### Gap between filled and empty levels, distance to the site's neighbours and maximum atomic spin moment for tellurium-doped crystals that contain chlorine

VASP calculations with r2SCAN give the gap between filled and empty levels, distance to the site's neighbours and maximum atomic spin moment listed here for 10 tellurium-doped crystals that contain chlorine.

```
crystal,crystal structure,defect,gap between filled and empty levels (eV),mean distance to neighbours (Å),max. spin moment of an atom (μB)
CsClO3,R3m,"Te-doped, cell of 35 atoms",0.905,1.8394,0.2
CaH2CClO3,C2/m,"Te-doped, cell of 32 atoms",0.673,2.3336,0.5
Li3BrCl2,Immm,"Te-doped, cell of 30 atoms",1.104,2.8201,0.4
Mg4AsBr3Cl2,P-62m,"Te-doped, cell of 30 atoms",0.471,2.9134,0.5
Na4AgCl5,Immm,"Te-doped, cell of 30 atoms",0.289,2.9294,0.3
CaCl2,Pnnm,"Te-doped, cell of 24 atoms",1.149,3.0715,0.5
KNaCl2,P4/mmm,"Te-doped, cell of 32 atoms",0.852,3.2106,0.5
TlCl,Cmcm,"Te-doped, cell of 24 atoms",0.208,3.2830,0.3
SrClF,P4/nmm,"Te-doped, cell of 24 atoms",0.000,3.4411,0.4
CsCl,rock salt,"Te-doped, cell of 32 atoms",0.000,3.7099,0.5
```

Where the gap between filled and empty levels is larger, the distance to the site's neighbours is usually smaller. The trend fails for Te-doped CaCl2 against Te-doped CaH2CClO3. Gap between filled and empty levels: 1.149 eV and 0.673 eV. Distance to the site's neighbours: 3.0715 Å and 2.3336 Å. So Te-doped CaCl2 has the larger gap between filled and empty levels, yet its distance to the site's neighbours is larger. Of all crystals here, Te-doped CsCl has the largest distance to the site's neighbours and Te-doped CsClO3 the smallest.